### Crystals of space group R-3m, calculated minimum optical phonon frequency and entropy at 298 K

For 13 crystals of space group R-3m, the minimum optical phonon frequency and entropy at 298 K were calculated with PET-OMAD-S, using UPET. The values are given in the table below. The values of the mean atomic mass follow directly from the chemical formula and are not calculated results.

```
crystal  mean atomic mass (u)  min. optical phonon at Γ (cm⁻¹)  entropy at 298 K (J/(K·mol of atoms))
Ir                      192.2                           111.23                                   34.8
TlBiSe2                 142.8                            44.84                                   51.6
YTlTe2                  137.1                            45.01                                   50.1
SnPbSe2                 121.0                            34.81                                   50.8
AgInTe2                 119.5                            54.89                                   50.3
LiBiSe2                  93.5                            72.04                                   41.3
RbTlO2                   80.5                            71.09                                   31.7
AlAg                     67.4                            66.32                                   34.8
RbYS2                    59.6                            75.97                                   34.9
LiCoSe2                  56.0                           154.64                                   30.7
YCuO2                    46.1                           139.12                                   23.4
AlNi                     42.8                           189.86                                   26.4
K4BeP2                   32.5                            48.53                                   38.3
```

In this set, the entropy at 298 K is highest for TlBiSe2 and lowest for YCuO2, with values of 51.6 J/(K·mol of atoms) and 23.4 J/(K·mol of atoms). For most entries, a higher entropy at 298 K is accompanied by a lower minimum optical phonon frequency. An exception is found in LiBiSe2 and AlAg: LiBiSe2 has the higher entropy at 298 K of the two (41.3 J/(K·mol of atoms) against 34.8 J/(K·mol of atoms)), yet its minimum optical phonon frequency is higher than that of AlAg (72.04 cm⁻¹ against 66.32 cm⁻¹).